### Results for films that contain arsenic: ionisation energy, electron affinity and band gap

Here you find 12 films that contain arsenic. For each of them, the ionisation energy, electron affinity and band gap were calculated with LDA in CP2K, and the table shows the results. Note the two steps: the structures were relaxed with PBE, and the properties were calculated afterwards with a different method.

<table>
<tr><th>crystal</th><th>crystal structure</th><th>film</th><th>ionisation energy (eV)</th><th>electron affinity (eV)</th><th>band gap (eV)</th></tr>
<tr><td>Al5AsP4(11-20)</td><td>R3m</td><td>3.9 Å</td><td>6.1</td><td>3.93</td><td>2.19</td></tr>
<tr><td>Al3Ga2As2P3(100)</td><td>Imm2</td><td>4.0 Å</td><td>5.8</td><td>3.83</td><td>2.01</td></tr>
<tr><td>Ga5As2P3(11-20)</td><td>R3m</td><td>4.0 Å</td><td>5.6</td><td>3.87</td><td>1.70</td></tr>
<tr><td>In5AsP4(100)</td><td>I-4m2</td><td>4.2 Å</td><td>5.5</td><td>3.84</td><td>1.62</td></tr>
<tr><td>In5Sb2As2P(11-20)</td><td>R3m</td><td>4.5 Å</td><td>5.2</td><td>3.92</td><td>1.28</td></tr>
<tr><td>GaInAs2(11-20)</td><td>P3m1</td><td>6.3 Å</td><td>5.3</td><td>4.50</td><td>0.83</td></tr>
<tr><td>In5Sb3As2(100)</td><td>I-4m2</td><td>4.6 Å</td><td>5.0</td><td>4.17</td><td>0.81</td></tr>
<tr><td>K2NaAlAs2(010)</td><td>Ibam</td><td>7.6 Å</td><td>2.2</td><td>1.52</td><td>0.66</td></tr>
<tr><td>Na3AsSe4(100)</td><td>P-42_1c</td><td>18.6 Å</td><td>5.6</td><td>5.03</td><td>0.54</td></tr>
<tr><td>Al3In3Sb2AsP3(10-10)</td><td>P31m</td><td>18.9 Å</td><td>4.6</td><td>4.25</td><td>0.35</td></tr>
<tr><td>Ga2In3As4P(100)</td><td>Imm2</td><td>6.3 Å</td><td>5.0</td><td>4.70</td><td>0.33</td></tr>
<tr><td>YZnAsO(100)</td><td>P4/nmm</td><td>5.9 Å</td><td>3.7</td><td>3.41</td><td>0.27</td></tr>
</table>

If you compare the ionisation energy and the band gap column, you will see that a higher ionisation energy mostly goes with a larger band gap. One exception is Na3AsSe4(100), whose ionisation energy of 5.6 eV is higher than the 5.2 eV of In5Sb2As2P(11-20), whilst its band gap, 0.54 eV, is smaller than 1.28 eV. The 7 crystals that contain phosphorus have a mean band gap of 1.35 eV, the others one of 0.62 eV.